Listed are 15 crystals that contain gold. For each, density and volume per atom were calculated with SevenNet-0, using SevenNet 0.13.0.

| crystal | structure | density (g/cm³) | volume per atom (Å³) |
|---|---|---|---|
| K2AlAuI6 | P4/mmm | 4.5 | 39.614 |
| InAuSe | Cmme | 6.4 | 33.689 |
| CsAuO | Cmcm | 6.1 | 31.593 |
| CsLiAu2Cl6 | I-4m2 | 4.0 | 30.636 |
| AuSn4 | Ccce | 8.4 | 26.489 |
| Ag2Au2SeS | Amm2 | 8.6 | 23.116 |
| CuAu3Sn4 | Pmma | 10.3 | 22.797 |
| MgAgAuSn | F-43m | 9.3 | 20.021 |
| La2Ti3AuSi4 | P-4m2 | 6.1 | 19.788 |
| ScAuGe | P6_3mc | 9.1 | 19.125 |
| InAgAu2 | I-4m2 | 13.5 | 19.002 |
| ZnAuP3 | C2/m | 6.2 | 18.931 |
| AuPt | P4/mmm | 19.4 | 16.817 |
| Al2Cu2Ag2Au3 | P3m1 | 11.5 | 15.911 |
| InAuO2 | P6_3/mmc | 9.3 | 15.409 |

Density and volume per atom tend to move in opposite directions across the table. The tendency does not hold for CuAu3Sn4 compared with ZnAuP3. Although CuAu3Sn4 has the higher density (10.3 g/cm³, against 6.2 g/cm³ for ZnAuP3), its volume per atom of 22.797 Å³ is larger than the 18.931 Å³ of ZnAuP3. The higher density of CuAu3Sn4 relative to ZnAuP3, despite a larger volume per atom, follows from its heavier atoms (141 u against 71 u on average). Density ranges from 4.0 g/cm³ for CsLiAu2Cl6 to 19.4 g/cm³ for AuPt.

Calculations like these do not establish that every listed crystal can be made. Some are known only on paper.